Calculations with PW91 in Quantum ESPRESSO 7.5 gave the effective electron mass and band gap of 9 crystals that contain oxygen, which the table reports. Before these calculations, all structures had been relaxed with PBE. The mean atomic mass follows from the chemical formula and is not a result of the calculations.

```
crystal,structure,mean atomic mass (u),electron mass (mₑ),band gap (eV)
TiGeO4,Pmmm,30.7,0.47,1.3
GeO2,Pbcn,34.9,0.20,1.5
ZrO2,Pbcn,41.1,1.45,4.2
ScInCu2O4,P-3m1,43.9,0.49,0.6
TiSn3O8,I-42m,44.3,0.34,1.7
Zr2HfTiO8,Cm,44.7,1.04,2.9
Rh2O3,R-3c,50.8,2.64,0.6
Zr2HfO6,C2,50.8,0.64,4.6
Hf3TiO8,I-42m,59.3,3.03,3.4
```

The effective electron mass is largest for Hf3TiO8, at 3.03 mₑ, and smallest for GeO2, at 0.20 mₑ. Across the table, the mean atomic mass mostly increases with the effective electron mass. ZrO2 and TiSn3O8 depart from this tendency. The effective electron mass of ZrO2 is larger (1.45 mₑ against 0.34 mₑ), but its mean atomic mass is lower (41.1 u against 44.3 u).